Calculated effective hole mass and band gap for crystals of four elements

This brief covers 7 crystals of four elements. Their effective hole mass and band gap were calculated with vdW-DF2, run in SIESTA. All structures were relaxed with PBE+D3(BJ) before these calculations.

```
crystal       structure  hole mass (mₑ)  band gap (eV)
CdHgBr2Cl2       P2_1/m           1.179          2.193
AgAsH4O4           P2/m           1.445          0.970
AgSbH4O4           P2/m           1.572          0.936
GaInSeS              Cm           0.206          0.685
WMoTeS3          Pmn2_1           0.866          0.663
Al2GaIn9Se12       P31m           0.161          0.538
AlGa2In9Se12       P31m           0.128          0.389
```

The band gap and the effective hole mass broadly move together: crystals with a larger band gap generally have a larger effective hole mass. CdHgBr2Cl2 and AgSbH4O4 run against this: CdHgBr2Cl2 has the larger band gap (2.193 eV against 0.936 eV), yet its effective hole mass is smaller, 1.179 mₑ against 1.572 mₑ.

The largest band gap belongs to CdHgBr2Cl2 and the smallest band gap to AlGa2In9Se12. The mean band gap is 0.537 eV over the 3 crystals that contain indium and 1.191 eV over the remainder.

Such calculations cannot confirm that all of these crystals can be made. Some have so far existed only on paper.